Outward shift of the neighbours and defect formation energy of point defects in crystals that contain iodine

Values of outward shift of the neighbours and defect formation energy for 8 point defects in crystals that contain iodine follow. They were calculated with PBE+D3(BJ) in VASP.

| crystal | crystal structure | defect | mean outward shift of neighbours (Å) | defect formation energy (eV) |
|---|---|---|---|---|
| MgHgI4 | P2_1/m | I-on-Hg antisite, cell of 24 atoms | 0.16 | 1.3 |
| SrI2 | fluorite | Sr vacancy, cell of 23 atoms | 0.06 | 6.6 |
| NiIBr | R3m | Ni vacancy, cell of 23 atoms | 0.05 | 0.8 |
| MgPb3I8 | P2/m | Pb vacancy (site 2 of 2), cell of 23 atoms | 0.00 | 3.4 |
| AlPd4RuI2 | I4/mmm | Ru vacancy, cell of 31 atoms | -0.07 | 0.7 |
| LiAgAu2I8 | P-1 | Au vacancy (site 2 of 2), cell of 23 atoms | -0.11 | 1.1 |
| SbSeI | Pnma | Se vacancy, cell of 23 atoms | -0.20 | 1.5 |
| CdHgI4 | P-4m2 | Cd vacancy, cell of 23 atoms | -0.36 | 3.0 |

The outward shift of the neighbours ranges from -0.36 Å for the Cd vacancy in CdHgI4 to 0.16 Å for the I-on-Hg antisite in MgHgI4. Here the outward shift of the neighbours says little about the defect formation energy. Defect energies are for neutral defects, with atoms exchanged with the pure elements.